# Crystals that contain cadmium compared by minimum optical phonon frequency and volume per atom

Below are minimum optical phonon frequency and volume per atom of 9 crystals that contain cadmium. None of the values is measured. They were computed in MACE with MACE-MPA-0.

| crystal | structure | min. optical phonon at Γ (cm⁻¹) | volume per atom (Å³) |
|---|---|---|---|
| Cd2SeS | R3m | 36 | 28.21 |
| CdSiAs2 | I-42d | 45 | 24.80 |
| Cd4CuAuSn4 | C2 | 17 | 24.24 |
| Mg4CdHgAs4 | Pm | 29 | 22.42 |
| Ca2CdGeO5 | Pmm2 | -27 | 20.48 |
| Ba4CdO5 | I4/m | -128 | 20.19 |
| InCd2PO2 | I4/mmm | -118 | 17.77 |
| SrCdRuO4 | I4mm | -99 | 13.59 |
| ZrCd2SiO6 | Fm-3m | -243 | 11.56 |

The minimum optical phonon frequency and the volume per atom tend to rise together. Crystals with a higher minimum optical phonon frequency mostly have a larger volume per atom. Compare SrCdRuO4 with Ba4CdO5. The minimum optical phonon frequency of SrCdRuO4 is higher, at -99 cm⁻¹ against -128 cm⁻¹. The volume per atom of SrCdRuO4 is smaller, at 13.59 Å³ against 20.19 Å³. This breaks the trend. Of the crystals listed, 5 contain oxygen. On average, their minimum optical phonon frequency is -123 cm⁻¹. For the others it is 32 cm⁻¹. Read negative phonon frequencies in the table as imaginary frequencies. Their presence means that the structure is not stable in this form.